### Crystals of the WC type: calculated band gaps

The table below collects the calculated band gaps of 6 crystals of the WC type, obtained with PBE in the unnamed code. The mean atomic mass in the table is not a result of the calculations but follows from the formula.

```
crystal,mean atomic mass (u),band gap (eV)
MgO,20,3.0
MgS,28,1.3
MgSe,52,0.5
CuO,40,0.0
RbTi,67,0.0
ZnRe,126,0.0
```

A larger band gap is, for the most part, accompanied by a lower mean atomic mass. An exception appears with MgSe and CuO. Although MgSe has the larger band gap (0.5 eV against 0.0 eV), its mean atomic mass of 52 u is higher than the 40 u of CuO. Splitting the table, the 3 crystals that contain magnesium average 1.6 eV in band gap, and the rest 0.0 eV.